# Calculated shear modulus, bulk modulus and mean nearest-neighbour distance of crystals of space group Amm2 that contain oxygen

Calculations with SevenNet-0 in SevenNet gave the shear modulus, bulk modulus and mean nearest-neighbour distance of 15 crystals of space group Amm2 that contain oxygen. The table shows the results.

<table>
<tr><th>crystal</th><th>shear modulus (GPa)</th><th>bulk modulus (GPa)</th><th>mean nearest-neighbour distance (Å)</th></tr>
<tr><td>Sr2NbBiO6</td><td>10.5</td><td>38.8</td><td>2.0514</td></tr>
<tr><td>BaSrO4</td><td>10.7</td><td>49.2</td><td>1.8697</td></tr>
<tr><td>Rb2CuAuO4</td><td>12.2</td><td>29.5</td><td>2.1156</td></tr>
<tr><td>CeGd3O4</td><td>20.0</td><td>98.6</td><td>2.3194</td></tr>
<tr><td>KMg3ZnAsO3</td><td>21.5</td><td>52.5</td><td>2.1438</td></tr>
<tr><td>Ca8BiSb3O2</td><td>22.2</td><td>44.5</td><td>2.7044</td></tr>
<tr><td>KMgZn3AsO3</td><td>23.2</td><td>58.7</td><td>2.1290</td></tr>
<tr><td>Mg2SeSO8</td><td>38.5</td><td>58.5</td><td>1.6510</td></tr>
<tr><td>V2AsPO8</td><td>41.0</td><td>85.8</td><td>1.6845</td></tr>
<tr><td>HfTi2NbPb4O12</td><td>48.7</td><td>101.3</td><td>2.0474</td></tr>
<tr><td>MgZr4ZnO10</td><td>49.2</td><td>141.4</td><td>2.0522</td></tr>
<tr><td>SrCaTa2O6</td><td>52.1</td><td>128.5</td><td>2.1560</td></tr>
<tr><td>BaSrTa2O6</td><td>52.6</td><td>126.3</td><td>2.1923</td></tr>
<tr><td>Sc4ZrHfO10</td><td>58.2</td><td>151.1</td><td>2.0580</td></tr>
<tr><td>Ba2NbFeO6</td><td>63.2</td><td>120.3</td><td>2.1570</td></tr>
</table>

The mean nearest-neighbour distance ranges from 1.6510 Å for Mg2SeSO8 to 2.7044 Å for Ca8BiSb3O2. The shear modulus and the mean nearest-neighbour distance show no clear relation in this table.